# Crystals that contain aluminium: calculated density, volume per atom, formation energy and band gap

We calculate the density, volume per atom, formation energy and band gap of 12 crystals that contain aluminium with HSE06 in VASP, and the table below gives the results.

```
crystal	density (g/cm³)	volume per atom (Å³)	formation energy (eV/atom)	band gap (eV)
Al3GaO6 (R3)	4.677	8.76	-2.88	6.856
NbAlPb2O6 (Fm-3m)	8.731	11.99	-2.22	3.672
Y2AlCu3O6 (C2/m)	5.086	13.37	-2.39	3.606
Al2TeSe2 (P1)	4.054	27.81	-0.84	2.946
Mg2AlCuSe4 (I-42m)	3.936	24.00	-1.11	2.746
LaAlCu2O4 (C2/m)	5.337	13.88	-2.14	2.636
AlGaAg2O4 (P-6m2)	6.760	11.56	-1.68	2.380
AlGaIn2N4 (Cmmm)	7.186	11.05	-0.06	1.845
AlCd2CuTe4 (I-42m)	5.452	31.44	-0.54	1.787
Al3GaSb3P (R3m)	4.236	26.80	-0.32	1.028
Al2SbAs (P3m1)	4.001	26.01	-0.41	0.993
AlGa4In3As8 (Pm)	5.200	24.94	-0.42	0.683
```

The formation energy tends to fall as the band gap rises: where the band gap is larger, the formation energy is mostly lower. AlGaIn2N4 and AlGa4In3As8 go against this tendency: AlGaIn2N4 has the larger band gap (1.845 eV against 0.683 eV), yet its formation energy is higher, -0.06 eV/atom against -0.42 eV/atom. The tendency fails for Al2TeSe2 and LaAlCu2O4 too. Here Al2TeSe2 reaches the larger band gap (2.946 eV against 2.636 eV), and yet the formation energy of Al2TeSe2 is higher than that of LaAlCu2O4, at -0.84 eV/atom compared with -2.14 eV/atom.